Calculated values of outward shift of the neighbours and maximum shift of a host atom for nitrogen vacancies in crystals that contain nitrogen

For 9 nitrogen vacancies in crystals that contain nitrogen, the outward shift of the neighbours and maximum shift of a host atom were calculated with PET-OMat-S, using UPET, and are given in the following table.

```
crystal    crystal structure                                                    defect  mean outward shift of neighbours (Å)  max. shift of a host atom (Å)
NbN                  WC type                               N vacancy, cell of 35 atoms                                  0.01                           0.01
Ta4CN                  P-3m1                               N vacancy, cell of 23 atoms                                 -0.01                           0.03
CrN                   I4/mmm                               N vacancy, cell of 31 atoms                                 -0.02                           0.03
BN                  wurtzite                               N vacancy, cell of 35 atoms                                  0.05                           0.06
Ta3Nb2VN6                 P3  N vacancy (next to 1 Nb, 3 Ta and 1 V), cell of 35 atoms                                  0.00                           0.07
NbMo3CN3                P3m1                 N vacancy (site 1 of 3), cell of 31 atoms                                  0.02                           0.07
YSc2N3                 P-3m1                N vacancy (next to 6 Sc), cell of 23 atoms                                  0.08                           0.08
AlIn2N3               Cmc2_1       N vacancy (next to 2 Al and 2 In), cell of 23 atoms                                  0.02                           0.21
GaBN2                   P3m1        N vacancy (next to 3 B and 1 Ga), cell of 35 atoms                                  0.17                           0.40
```

The outward shift of the neighbours and the maximum shift of a host atom tend to rise together across the table. An exception is the N vacancy in NbN compared with the N vacancy in Ta4CN. Although the N vacancy in NbN has the larger outward shift of the neighbours, 0.01 Å against -0.01 Å, its maximum shift of a host atom of 0.01 Å is smaller than the 0.03 Å of the N vacancy in Ta4CN. Of all crystals listed, the N vacancy in GaBN2 has the largest outward shift of the neighbours (0.17 Å) and the N vacancy in CrN the smallest (-0.02 Å).